For 10 crystals of space group Pm-3m we collect here the minimum optical phonon frequency, volume per atom and formation energy, obtained from calculations with PBEsol in VASP 6.6.1. The mean atomic mass column needs no calculation, since it is fixed by the formula of each crystal.

```
crystal  min. optical phonon at Γ (cm⁻¹)  volume per atom (Å³)  mean atomic mass (u)  formation energy (eV/atom)
BaCa3O                           -174.87                 29.18                 54.71                       -0.83
La3ScN                             76.34                 26.34                 95.14                       -0.54
Sr3SiO                             69.92                 24.93                 61.39                       -1.37
Pb3PN                            -220.53                 23.55                133.32                        0.60
Y3CdN                             100.45                 21.67                 78.63                       -0.97
Lu3AlC                             79.22                 20.59                112.78                       -0.48
Sc3SnC                            145.45                 18.04                 53.12                       -0.86
Nb4N                              138.12                 15.38                 77.13                       -0.49
Ti3AuC                            125.85                 14.13                 70.52                       -0.69
Ti4CN3                            278.30                  9.44                 30.69                       -1.72
```

In this set, no crystal exceeds Ti4CN3 in minimum optical phonon frequency (278.30 cm⁻¹), and none falls below Pb3PN (-220.53 cm⁻¹). There is a general tendency for the minimum optical phonon frequency to be lower where the volume per atom is larger. A counterexample is provided by La3ScN and Pb3PN. With a volume per atom of 26.34 Å³, La3ScN lies above Pb3PN at 23.55 Å³, but its minimum optical phonon frequency, at 76.34 cm⁻¹, is higher than the -220.53 cm⁻¹ found for Pb3PN. A useful split is between the 4 crystals that contain carbon and the others. The mean minimum optical phonon frequency is 157.20 cm⁻¹ for the former and -1.76 cm⁻¹ for the latter. In phonon tables of this kind, a negative frequency should be read as an imaginary one, which tells us that the structure is not stable in this form.